Using PBE+U in VASP, we calculated the band gap on the k-point mesh and lattice parameter a of 13 crystals of space group P-42_1m, and the results are listed below. A gap below 0.1 eV counts as zero.

| crystal | gap on the k-point mesh (eV) | a (Å) |
|---|---|---|
| MnCr2Ag2O7 | 0.3 | 8.468 |
| Na2MnCr2O7 | 0.4 | 8.407 |
| Ca2Cr2BO7 | 0.7 | 7.498 |
| Tb2MnZn2O7 | 1.3 | 7.635 |
| V2Ag2HgO7 | 1.3 | 8.874 |
| CoGe2Pb2O7 | 2.0 | 8.333 |
| V2CoAg2O7 | 2.1 | 8.541 |
| Rb2V2CrO7 | 2.1 | 9.046 |
| Ca2MnGe2O7 | 2.3 | 8.180 |
| Zn2Cr2SiO7 | 2.4 | 7.906 |
| K2V2MnO7 | 2.4 | 8.756 |
| Ba2CoGe2O7 | 2.5 | 8.462 |
| Ca2MnSi2O7 | 3.5 | 8.016 |

No clear pattern connects band gap on the k-point mesh with lattice parameter a across the table. The largest band gap on the k-point mesh in the table belongs to Ca2MnSi2O7 (3.5 eV). The smallest band gap on the k-point mesh belongs to MnCr2Ag2O7 (0.3 eV).